## Work function and density of states near the Fermi level calculated for films that contain phosphorus

Using SIESTA 5.4.2, the work function and density of states near the Fermi level were calculated at the PBE level for 10 films that contain phosphorus, and the values are summarised in the following table. The crystal structures used in these calculations had previously been relaxed with PBEsol.

```
crystal	crystal structure	film	work function (eV)	DOS within 0.2 eV of the Fermi level (states/eV per atom)
CaNiAgP2(100)	I-4m2	6.1 Å	3.7	0.40
Ba3Mn6As2P4(101)	–	11 Å, As at the surface	3.8	0.69
VNiP(110)	half-Heusler	9.5 Å	4.1	1.11
Ta2BP(11-20)	R-3m	10.0 Å	4.2	0.36
TaNbAsP(010)	Imm2	8.5 Å	4.4	0.70
Ta2AsP(010)	Imm2	8.5 Å	4.4	0.65
WP(11-20)	WC type	9.6 Å	4.5	0.73
VP(10-10)	–	8 Å, P at the surface	4.6	0.92
MoP4(001)	C2/c	10.8 Å	4.8	0.29
WP2(110)	C2/m	8.7 Å	4.9	0.47
```

VNiP(110) shows the highest density of states near the Fermi level (1.11 states/eV per atom) and MoP4(001) the lowest (0.29 states/eV per atom). No clear relationship between the density of states near the Fermi level and the work function is apparent in this table.